This table lists surface energy and mean nearest-neighbour distance for 18 films with (001) faces. All values were calculated with PET-OMat-S in UPET 0.3.1.

```
crystal       crystal structure    film  surface energy (J/m²)  mean nearest-neighbour distance (Å)
Sr(001)                     bcc  21.0 Å                    0.3                                4.105
TlI(001)              rock salt  10.7 Å                    0.1                                3.481
Li(001)                     fcc  15.1 Å                    0.4                                3.048
ZrTe(001)                  Pnma   7.0 Å                    0.5                                2.903
GeSb(001)             rock salt  11.4 Å                    0.3                                2.758
AuTeI(001)               P2_1/c  14.3 Å                    0.1                                2.669
ZrVSi(001)               P4/nmm  14.5 Å                    1.6                                2.603
Al5Co(001)                 P2/m  13.0 Å                    0.8                                2.585
Zn2Cu3(001)                Immm   6.7 Å                    1.6                                2.511
W2MoSi6(001)               C222  13.3 Å                    1.6                                2.511
FeCo2(001)               I4/mmm  15.9 Å                    2.7                                2.468
ScN(001)              rock salt  13.5 Å                    1.2                                2.211
ZrTi2N3(001)               Immm   9.3 Å                    2.8                                2.099
ZnBi2O6(001)           P4_2/mnm   9.9 Å                    1.5                                2.094
ZrTi4N5(001)               I4/m   6.4 Å                    1.1                                2.082
Ta4N5(001)                 I4/m   8.5 Å                    1.2                                2.064
AlN(001)              rock salt   8.1 Å                    1.3                                2.020
FeB4(001)                  Pnnm   9.0 Å                    2.5                                1.747
```

Where the surface energy is higher, the mean nearest-neighbour distance is usually smaller. ZrVSi(001) and ZrTi4N5(001) are one exception to this. The surface energy of ZrVSi(001) is higher (1.6 J/m² against 1.1 J/m²). Its mean nearest-neighbour distance is larger (2.603 Å against 2.082 Å). The tendency also fails for FeCo2(001) and AlN(001). FeCo2(001) has the higher surface energy of the two, with 2.7 J/m² compared to 1.3 J/m². Its mean nearest-neighbour distance of 2.468 Å is nevertheless larger than the 2.020 Å of AlN(001). The mean nearest-neighbour distance ranges from 1.747 Å for FeB4(001) to 4.105 Å for Sr(001).